Below we give the density, formation energy and volume per atom for 12 crystals that contain aluminium, as calculated with PET-OMat-S in UPET 0.3.1.

<table>
<tr><th>crystal</th><th>structure</th><th>density (g/cm³)</th><th>formation energy (eV/atom)</th><th>volume per atom (Å³)</th></tr>
<tr><td>AlGa2InSb4</td><td>P222</td><td>6.32</td><td>0.04</td><td>25.239</td></tr>
<tr><td>AlCd7</td><td>P4/mmm</td><td>7.63</td><td>0.06</td><td>22.140</td></tr>
<tr><td>Mg14ZnAl</td><td>Amm2</td><td>2.06</td><td>0.00</td><td>21.746</td></tr>
<tr><td>Zr4AlCdC2</td><td>P-6m2</td><td>6.11</td><td>−0.65</td><td>17.950</td></tr>
<tr><td>Al3Ag</td><td>P-6m2</td><td>4.67</td><td>−0.01</td><td>16.770</td></tr>
<tr><td>Al3Pt</td><td>R-3m</td><td>7.16</td><td>−0.41</td><td>15.998</td></tr>
<tr><td>Al3Ru2</td><td>P-3m1</td><td>6.00</td><td>−0.42</td><td>15.659</td></tr>
<tr><td>AlIn5N6</td><td>P3m1</td><td>6.25</td><td>−0.14</td><td>15.159</td></tr>
<tr><td>Al2GaIn9N12</td><td>P31m</td><td>6.20</td><td>−0.19</td><td>14.792</td></tr>
<tr><td>YSc2AlN4</td><td>Fmmm</td><td>4.62</td><td>−1.56</td><td>11.761</td></tr>
<tr><td>Al3FeNi3Cu</td><td>P4mm</td><td>6.67</td><td>−0.43</td><td>11.715</td></tr>
<tr><td>YAlB2N4</td><td>Pm</td><td>3.79</td><td>−0.96</td><td>10.598</td></tr>
</table>

With 25.239 Å³, AlGa2InSb4 reaches the largest volume per atom of the set. YAlB2N4 marks the other end with 10.598 Å³. A larger volume per atom mostly goes with a higher formation energy in this set.

Compared with AlIn5N6, Zr4AlCdC2 has a larger volume per atom (17.950 Å³ against 15.159 Å³), yet a lower formation energy (−0.65 eV/atom against −0.14 eV/atom), contrary to the trend. Another exception involves Al2GaIn9N12 and Al3Ru2. Here Al3Ru2 shows the larger volume per atom, 15.659 Å³ against 14.792 Å³, and nevertheless a lower formation energy, −0.42 eV/atom against −0.19 eV/atom for Al2GaIn9N12. With almost equal volume per atom, 11.761 Å³ for YSc2AlN4 and 11.715 Å³ for Al3FeNi3Cu, the two crystals still differ clearly in formation energy: −1.56 eV/atom against −0.43 eV/atom.